The table below lists the electronic permittivity and band gap of 9 crystals with the wurtzite structure, which I calculated with PBE in Quantum ESPRESSO 7.5. All structures used here had already been relaxed with PBEsol. Mean atomic masses are taken from the formulas, not from the calculations.

| crystal | electronic relative permittivity | band gap (eV) | mean atomic mass (u) |
|---|---|---|---|
| BeO | 3.10 | 7.674 | 12.5 |
| BN | 4.54 | 5.254 | 12.4 |
| AlN | 4.52 | 4.165 | 20.5 |
| MgO | 3.02 | 3.514 | 20.2 |
| SiC | 7.02 | 2.286 | 20.0 |
| BeTe | 7.50 | 2.119 | 68.3 |
| GaN | 5.76 | 1.964 | 41.9 |
| ZnSe | 7.09 | 1.381 | 72.2 |
| BSb | 10.94 | 0.835 | 66.3 |

Sorting the table by band gap puts most crystals in roughly the reverse order by mean atomic mass, so a larger band gap usually means a lower mean atomic mass. I find that AlN and SiC break the tendency. AlN has the larger band gap (4.165 eV to 2.286 eV), while its mean atomic mass, 20.5 u, is higher than that of SiC, 20.0 u.

Along the series BN 5.254 eV, AlN 4.165 eV, GaN 1.964 eV, only one element changes, moving down its group, and the band gap falls at every step. I find the largest band gap for BeO, 7.674 eV, and the smallest band gap for BSb, 0.835 eV.

Band gaps from PBE usually underestimate the measured values.